### Point defects in crystals that contain titanium: calculated change in volume per atom and distance to the site's neighbours

The table below lists the change in volume per atom and distance to the site's neighbours of 10 point defects in crystals that contain titanium. All values were calculated with MACE-MPA-0 in MACE.

| crystal | crystal structure | defect | change in volume (%) | mean distance to neighbours (Å) |
|---|---|---|---|---|
| Hf2Ti3CN4 | R3m | 25% B | 4.1 | 2.3611 |
| TiTaNbC3 | P3m1 | Pb-doped, cell of 24 atoms | 2.8 | 2.3406 |
| TiMo3N4 | P-3m1 | 25% B, +2% biaxial strain in the (0001) plane | 2.3 | 2.2312 |
| Ti2FeCuO6 | R3 | Ta-doped, cell of 40 atoms | 2.1 | 2.0091 |
| TiO2 | I4_1/amd | Hf-doped, cell of 30 atoms | 2.0 | 2.0631 |
| TiSi2 | Cmcm | Sc-doped, cell of 30 atoms | 1.3 | 2.7193 |
| ZrTiSi4 | F222 | Al-doped, cell of 36 atoms | 0.4 | 2.9009 |
| Hf2TiN3 | Immm | O-doped, cell of 30 atoms | 0.2 | 2.3143 |
| Li2TiWO6 | R3 | Ta-doped, cell of 40 atoms | 0.2 | 2.0175 |
| HfTi3CN3 | R3m | Mo-doped, +4.5% biaxial strain in the (0001) plane, cell of 32 atoms | -0.1 | 2.2385 |

In this table, change in volume per atom and distance to the site's neighbours show no clear relation to each other. Among these crystals, the change in volume per atom is largest for Hf2Ti3CN4 with 25% B and smallest for Mo-doped HfTi3CN3, with values of 4.1 % and -0.1 % respectively.